## The volume per atom and density of crystals that contain zinc, calculated

Calculated values of volume per atom and density follow for 9 crystals that contain zinc. Method: B3PW91. Program: VASP. The column of mean atomic mass needs no calculation, only the formula.

```
crystal,structure,volume per atom (Å³),density (g/cm³),mean atomic mass (u)
Cu2ZnSnS4,I-42m,20.271,4.5,54.9
ZnCuAgSnS4,I-4,21.750,4.6,60.5
ZnAg2SnS4,I-42m,23.346,4.7,66.0
ZnCd3Se3S,Amm2,26.730,5.2,83.9
ZnCd3TeSe2S,Amm2,28.201,5.3,90.0
ZnCd3Te2SeS,Pm,29.733,5.4,96.1
ZnCd3Te3S,Amm2,31.290,5.4,102.2
Cu2ZnSnSe4,I-42m,23.555,5.5,78.4
HfZnCu2Se4,I-42m,23.475,6.1,85.9
```

The tendency is for the volume per atom to be larger in crystals whose mean atomic mass is higher. HfZnCu2Se4 and ZnCd3Se3S are an exception. The mean atomic mass of HfZnCu2Se4, 85.9 u, exceeds that of ZnCd3Se3S, 83.9 u, yet the volume per atom of HfZnCu2Se4 is smaller: 23.475 Å³ against 26.730 Å³.

ZnCd3Te3S has the largest volume per atom in the table, at 31.290 Å³, and Cu2ZnSnS4 the smallest, at 20.271 Å³. Taking the 3 crystals that contain tellurium, the volume per atom averages 29.741 Å³, against 23.188 Å³ for the remainder.